Calculated density and mean nearest-neighbour distance of crystals that contain tellurium

Listed below are 7 crystals that contain tellurium with their density and mean nearest-neighbour distance, as computed with r2SCAN+D3(BJ) in VASP 6.6.1. The mean atomic mass is determined by the formula and requires no calculation.

```json
[
  {"crystal": "Cu2HgSiTe4", "structure": "I-42m", "density (g/cm³)": 6.5, "mean atomic mass (u)": 108, "mean nearest-neighbour distance (Å)": 2.582},
  {"crystal": "Nb2TeSe2S", "structure": "P3m1", "density (g/cm³)": 6.2, "mean atomic mass (u)": 84, "mean nearest-neighbour distance (Å)": 2.588},
  {"crystal": "SiBiTe3", "structure": "P-31m", "density (g/cm³)": 6.1, "mean atomic mass (u)": 124, "mean nearest-neighbour distance (Å)": 2.607},
  {"crystal": "Te2Se", "structure": "C2", "density (g/cm³)": 5.9, "mean atomic mass (u)": 111, "mean nearest-neighbour distance (Å)": 2.640},
  {"crystal": "Mg4Te3Se", "structure": "Pmm2", "density (g/cm³)": 3.7, "mean atomic mass (u)": 70, "mean nearest-neighbour distance (Å)": 2.675},
  {"crystal": "W4Te7Se", "structure": "Pm", "density (g/cm³)": 9.3, "mean atomic mass (u)": 142, "mean nearest-neighbour distance (Å)": 2.720},
  {"crystal": "Bi2Te2S", "structure": "Cm", "density (g/cm³)": 7.3, "mean atomic mass (u)": 141, "mean nearest-neighbour distance (Å)": 2.812}
]
```

Crystals with a higher mean atomic mass generally have a higher density as well. Although SiBiTe3 has a higher mean atomic mass than Cu2HgSiTe4 (124 u and 108 u), its density of 6.1 g/cm³ is lower than the 6.5 g/cm³ of Cu2HgSiTe4. Cu2HgSiTe4 has the lighter atoms, yet SiBiTe3 is less dense. The reason is the larger volume per atom of SiBiTe3, 33.660 Å³ as against 27.498 Å³. The density is highest for W4Te7Se, at 9.3 g/cm³, and lowest for Mg4Te3Se, at 3.7 g/cm³.